For 15 crystals of space group P-4m2 that contain arsenic I calculated the minimum optical phonon frequency and elastic constant C33 with PET-OMAD-S, using UPET 0.3.1, and collected the results in the table below.

| crystal | min. optical phonon at Γ (cm⁻¹) | C33 (GPa) |
|---|---|---|
| B2AsN | 298 | 342.3 |
| AlBAs2 | 111 | 168.5 |
| GaBAs2 | 107 | 161.8 |
| Al4AsP3 | 89 | 115.0 |
| Ga4AsP3 | 72 | 113.5 |
| AlGa2InAs4 | 49 | 90.1 |
| Ga3InAs4 | 48 | 89.2 |
| In4AsP3 | 52 | 86.8 |
| Al2SbAs | 78 | 86.1 |
| Ga2SbAs | 66 | 82.9 |
| Al3InSb2As2 | 53 | 79.8 |
| AlIn3As4 | 45 | 76.8 |
| GaIn3As4 | 44 | 76.3 |
| KGaCuAs2 | 57 | 72.4 |
| In2SbAs | 44 | 64.2 |

On the whole, elastic constant C33 and minimum optical phonon frequency rise together here. Where the elastic constant C33 is higher, the minimum optical phonon frequency is usually higher as well. For AlGa2InAs4 and Ga2SbAs, the elastic constant C33 is 90.1 GPa and 82.9 GPa, and the minimum optical phonon frequency is 49 cm⁻¹ and 66 cm⁻¹. Here the crystal with the higher elastic constant C33 has the lower minimum optical phonon frequency, against the tendency. Ga3InAs4 and KGaCuAs2 are also an exception. The elastic constant C33 of Ga3InAs4 (89.2 GPa) is higher than that of KGaCuAs2 (72.4 GPa), and still the minimum optical phonon frequency of Ga3InAs4 (48 cm⁻¹) is lower than the 57 cm⁻¹ of KGaCuAs2. The mean elastic constant C33 is 224.2 GPa for the 3 crystals that contain boron and 86.1 GPa for all the others. Take Al4AsP3 115.0 GPa, Ga4AsP3 113.5 GPa, In4AsP3 86.8 GPa. Only one element changes, moving down the periodic table, and the elastic constant C33 goes down at each step.